## Exercise: comparing bulk modulus, density and Poisson's ratio across crystals that contain zirconium

Let us work through a set of 9 crystals that contain zirconium. Their bulk modulus, density and Poisson's ratio were calculated with MACE at the MACE-MPA-0 level and are listed below.

| crystal | structure | bulk modulus (GPa) | density (g/cm³) | Poisson's ratio |
|---|---|---|---|---|
| ZrSi4Ge4C | Imm2 | 75.74 | 4.17 | 0.364 |
| Mg4ZrSnO8 | F-43m | 135.66 | 4.39 | 0.307 |
| ZrNiSi2 | Pmc2_1 | 136.44 | 5.72 | 0.299 |
| ZrTi2MoSi4 | C2/m | 139.61 | 5.14 | 0.320 |
| CaCeZr2O7 | Imma | 142.06 | 5.16 | 0.274 |
| ZrTi3Si3Ge | Pm | 145.46 | 5.13 | 0.258 |
| Zr2HfTaO8 | C222 | 150.83 | 6.57 | 0.412 |
| ZrSiSn2O8 | Cmm2 | 194.80 | 5.83 | 0.276 |
| ZrNbCN | P4/mmm | 288.98 | 7.42 | 0.286 |

- If we sort by bulk modulus, ZrNbCN comes out on top with 288.98 GPa and ZrSi4Ge4C ends up last with 75.74 GPa.
- Comparing the columns, crystals with a higher density mostly have a higher bulk modulus as well.
- Compare ZrNiSi2 and ZrTi3Si3Ge. ZrNiSi2 has the higher density, 5.72 g/cm³ against 5.13 g/cm³. But its bulk modulus, 136.44 GPa, is lower than the 145.46 GPa of ZrTi3Si3Ge.